# The birefringence, electronic permittivity and effective electron mass of crystals of space group R3m

In this example, VASP and PBEsol were used to calculate the birefringence, electronic permittivity and effective electron mass for 7 crystals of space group R3m, and the results are collected in the table below.

```
crystal   birefringence, extraordinary less ordinary index  electronic relative permittivity  electron mass (mₑ)
ScCdPS                                               0.135                             7.367                0.25
NaAgBrCl                                            -0.095                             3.874                0.29
MgAlGaO4                                             0.000                             3.520                0.30
B12AsP                                               0.021                             7.670                0.36
NaAsCO                                               0.152                             2.587                0.64
NaNbO3                                              -0.092                             5.330                0.68
YScN2                                               -0.023                             6.823                0.90
```

Among these crystals, YScN2 has the largest effective electron mass (0.90 mₑ). The smallest value, 0.25 mₑ, is found for ScCdPS. In this set of crystals, the birefringence does not tell us much about the effective electron mass. The two show no clear connection.